This table holds the lattice parameter a and formation energy of 8 crystals of space group Pa-3. All values were computed in VASP at the rev-vdW-DF2 level.

\begin{tabular}{lrr}
\hline
crystal & a (Å) & formation energy (eV/atom) \\
\hline
MnS2 & 5.496 & -0.67 \\
CrS2 & 5.689 & -0.67 \\
WS2 & 5.898 & -0.31 \\
TiS2 & 5.978 & -1.18 \\
CrSe2 & 6.047 & -0.38 \\
CrTe2 & 6.579 & -0.10 \\
MnTe2 & 6.599 & -0.10 \\
MoTe2 & 6.725 & 0.12 \\
\hline
\end{tabular}

The highest formation energy in the set belongs to MoTe2 at 0.12 eV/atom, the lowest to TiS2 at -1.18 eV/atom. On the whole, the formation energy rises with the lattice parameter a: where the lattice parameter a is larger, the formation energy tends to be higher too. One case against the tendency: TiS2 has a lattice parameter a of 5.978 Å and MnS2 one of 5.496 Å, but the formation energy of TiS2 (-1.18 eV/atom) is lower than that of MnS2 (-0.67 eV/atom). For CrS2 -0.67 eV/atom, CrSe2 -0.38 eV/atom, CrTe2 -0.10 eV/atom, where one element moves down its group, the formation energy goes up at each step.